Results for crystals that contain manganese: density and mean nearest-neighbour distance

The table below gives the density and mean nearest-neighbour distance of 19 crystals that contain manganese, as calculated with PET-OMat-S in UPET 0.3.1.

```
crystal,density (g/cm³),mean nearest-neighbour distance (Å)
SrMnF6 (Fm-3m),2.75,1.91
Li2NbMn3O8 (C2/m),4.14,1.95
Mn2BiSbO6 (Cm),6.60,2.01
Mn6ZnGeC2 (P4/mmm),7.36,2.06
VMnAl2B2 (Amm2),4.75,2.06
Mn6ZnAgC2 (P4/mmm),7.46,2.10
MgMnO2 (P2_1/m),4.36,2.16
Mn3Fe5 (Cmm2),8.18,2.43
Mn3Al2Co6Sb (P-3m1),7.88,2.45
MnGaS2I (P2/m),4.15,2.51
MnFeCo9Pt (P3m1),10.02,2.51
MnNi6Pd (P4/mmm),9.16,2.52
MnFeCoPd (Pmmm),8.58,2.58
MnFeNi4Pt2 (P-4m2),12.20,2.59
MnGaRu2 (Heusler),10.10,2.59
Mn3Zn4Cu (Im-3m),7.52,2.60
MnFe3CoPt3 (P-4m2),13.27,2.61
MgMn2Se3 (Cmcm),5.00,2.73
NbMnBi2 (P-3m1),9.82,2.86
```

The mean nearest-neighbour distance ranges from 1.91 Å for SrMnF6 to 2.86 Å for NbMnBi2. The density and the mean nearest-neighbour distance broadly rise together: the crystals with a higher density mostly have a larger mean nearest-neighbour distance.

This does not hold for MnFeCo9Pt and MgMn2Se3. The density of MnFeCo9Pt is higher (10.02 g/cm³ against 5.00 g/cm³), but its mean nearest-neighbour distance is smaller, at 2.51 Å against 2.73 Å. A further exception is found for Mn6ZnGeC2 and MnGaS2I: Mn6ZnGeC2 has the higher density (7.36 g/cm³ against 4.15 g/cm³), yet its mean nearest-neighbour distance is smaller than that of MnGaS2I (2.06 Å against 2.51 Å). Mn6ZnAgC2 and Mn3Zn4Cu have nearly the same density (7.46 g/cm³ and 7.52 g/cm³), but clearly different mean nearest-neighbour distances: 2.10 Å and 2.60 Å.